Calculated maximum gap near the Fermi level and distance to the site's neighbours of point defects in crystals that contain tantalum

Using VASP 6.6.1, the maximum gap near the Fermi level and distance to the site's neighbours of 10 point defects in crystals that contain tantalum were calculated with r2SCAN. The results are set out in the table below.

| crystal | crystal structure | defect | max. gap near the Fermi level (eV) | mean distance to neighbours (Å) |
|---|---|---|---|---|
| TaRuSb | half-Heusler | Ir-doped, cell of 24 atoms | 0.8 | 2.6914 |
| Ba5Ta4O15 | P-3m1 | As-doped, cell of 24 atoms | 0.7 | 2.5266 |
| TaCu3S4 | P-43m | 6.25% As | 1.9 | 2.4405 |
| TaNO | P2_1/c | 25% S | 1.8 | 2.4309 |
| TaAlO4 | Pbcn | 3.12% Cl | 3.7 | 2.3422 |
| Li2TaNbO6 | R3 | Ni-doped, cell of 40 atoms | 2.3 | 2.0975 |
| TaNbO5 | Immm | Zr-doped, cell of 28 atoms | 2.5 | 2.0865 |
| Y2TaNbO8 | P2 | 6.25% N | 2.2 | 1.9229 |
| LiTaO3 | R3c | Al-doped, cell of 40 atoms | 3.0 | 1.9074 |
| Ta2O5 | Pbam | 12.5% W | 3.2 | 1.8850 |

There is a tendency for maximum gap near the Fermi level and distance to the site's neighbours to run in opposite directions: a larger maximum gap near the Fermi level generally comes with a smaller distance to the site's neighbours. An exception is TaAlO4 with 3.12% Cl: its maximum gap near the Fermi level is larger than that of Y2TaNbO8 with 6.25% N (3.7 eV against 2.2 eV), yet its distance to the site's neighbours is larger (2.3422 Å against 1.9229 Å). No crystal in the table exceeds TaAlO4 with 3.12% Cl in maximum gap near the Fermi level, which reaches 3.7 eV there, and none falls below As-doped Ba5Ta4O15, at 0.7 eV.